Here, 10 crystals of two elements are listed with their elastic constant C13 and Poisson's ratio. Each value was computed with PBEsol in the unnamed plane-wave code.

| crystal | structure | C13 (GPa) | Poisson's ratio |
|---|---|---|---|
| AuPt | P4/mmm | 202.08 | 0.419 |
| AlPd8 | I4/mmm | 180.41 | 0.370 |
| YIr5 | P6/mmm | 168.38 | 0.307 |
| IrSn | P6/mmm | 92.30 | 0.290 |
| In2O3 | R-3 | 73.51 | 0.301 |
| Fe3Ge2 | P-6m2 | 72.20 | 0.298 |
| In2S3 | R-3c | 53.81 | 0.358 |
| Si3P4 | P31c | 32.23 | 0.276 |
| WS3 | P4/ncc | 11.98 | 0.222 |
| CaLi2 | P6_3/mmc | 8.88 | 0.279 |

The Poisson's ratio ranges from 0.222 for WS3 to 0.419 for AuPt. Crystals with a higher elastic constant C13 tend to have a higher Poisson's ratio as well. This is a general trend and not a strict rule. One exception can be seen when IrSn is compared with In2S3. IrSn has the higher elastic constant C13, 92.30 GPa against 53.81 GPa. But its Poisson's ratio is lower, 0.290 against 0.358.